### Crystals that contain antimony: density, volume per atom, band gap and effective electron mass

This table holds density, volume per atom, band gap and effective electron mass for 14 crystals that contain antimony. The values come from revTPSS calculations run in VASP.

| crystal | structure | density (g/cm³) | volume per atom (Å³) | band gap (eV) | electron mass (mₑ) |
|---|---|---|---|---|---|
| Al4SbAsP2 | Pm | 3.276 | 23.228 | 0.6 | 0.30 |
| BSbO4 | P6_422 | 3.668 | 14.832 | 2.2 | 0.41 |
| Al3Sb2As | P3m1 | 4.054 | 27.263 | 0.6 | 0.12 |
| Nb2Fe2SbAs | P-4m2 | 8.465 | 16.157 | 0.5 | 0.28 |
| Al4SbAs2P | R3m | 3.571 | 23.862 | 0.4 | 0.32 |
| Al2SbAs | R3m | 3.980 | 26.146 | 0.7 | 0.12 |
| InAlSb2 | P-4m2 | 4.982 | 32.109 | 0.7 | 0.05 |
| Al2Ga2InSb5 | Cm | 5.044 | 30.191 | 0.6 | 0.04 |
| FeSbO3 | R3m | 5.788 | 12.944 | 1.0 | 2.50 |
| Tl3SbBr6 | Fm-3m | 5.004 | 40.297 | 1.0 | 0.18 |
| NbFeSb | half-Heusler | 8.729 | 17.154 | 0.6 | 0.31 |
| Sr3SbAs | Pm-3m | 3.860 | 39.540 | 0.3 | 0.05 |
| Nb4Fe4SbAs3 | P-43m | 8.333 | 15.635 | 0.5 | 0.29 |
| Nb4Fe4Sb3As | P-43m | 8.597 | 16.662 | 0.5 | 0.28 |

The volume per atom and the effective electron mass tend to move in opposite directions: a larger volume per atom usually comes with a smaller effective electron mass. Compare Al4SbAs2P with Nb2Fe2SbAs. With 23.862 Å³, Al4SbAs2P has a larger volume per atom than Nb2Fe2SbAs (16.157 Å³), and still its effective electron mass of 0.32 mₑ is larger than that of Nb2Fe2SbAs, which is 0.28 mₑ. A mean effective electron mass of 0.73 mₑ holds for the 5 crystals that contain iron, compared with 0.18 mₑ for the others. FeSbO3 tops the table in effective electron mass with 2.50 mₑ, while Al2Ga2InSb5 comes last with 0.04 mₑ.